**Point defects in crystals that contain phosphorus: distance to the site's neighbours and change in volume per atom**

The table lists distance to the site's neighbours and change in volume per atom for 10 point defects in crystals that contain phosphorus, all calculated with GFN1-xTB in tblite.

| crystal | crystal structure | defect | mean distance to neighbours (Å) | change in volume (%) |
|---|---|---|---|---|
| GaP | I-4m2 | Si-doped, +1.2% biaxial strain in the (001) plane, cell of 32 atoms | 2.286 | 0.47 |
| In5AsP4 | R3m | 8.33% S | 2.603 | 0.69 |
| In6AsP5 | Cm | Se-doped, cell of 24 atoms | 2.690 | 1.82 |
| GaAlP2 | Cm | 25% Ni, +0.8% biaxial strain in the (001) plane | 2.310 | -1.42 |
| AlP | wurtzite | Zn-doped, cell of 36 atoms | 2.555 | 0.65 |
| InP | rock salt | Te-doped, cell of 54 atoms | 2.882 | 0.71 |
| In2AsP | Pmn2_1 | Se-doped, cell of 32 atoms | 2.683 | 1.07 |
| GaInP2 | R3m | 14.3% Pb, +1.5% biaxial strain in the (0001) plane | 2.695 | 0.98 |
| BP | R-3m | 3.12% Ge | 2.122 | 0.65 |
| Al2AsP | R3m | Ge-doped, +0.5% biaxial strain in the (0001) plane, cell of 28 atoms | 2.601 | 1.31 |

With 1.82 %, Se-doped In6AsP5 has the largest change in volume per atom in the table, while GaAlP2 with 25% Ni has the smallest, -1.42 %. A tendency is clear: where the change in volume per atom is larger, the distance to the site's neighbours is mostly larger too. Ge-doped Al2AsP runs against this: its change in volume per atom is larger than that of Te-doped InP (1.31 % against 0.71 %), yet its distance to the site's neighbours, 2.601 Å, is smaller than the 2.882 Å of Te-doped InP. Comparing BP with 3.12% Ge with GaAlP2 with 25% Ni gives a further exception: the change in volume per atom is larger for BP with 3.12% Ge (0.65 %) than for GaAlP2 with 25% Ni (-1.42 %), but the distance to the site's neighbours is smaller for BP with 3.12% Ge (2.122 Å) than for GaAlP2 with 25% Ni (2.310 Å). A mean change in volume per atom of 0.01 % belongs to the 3 crystals that contain gallium. For the remaining crystals it is 0.99 %.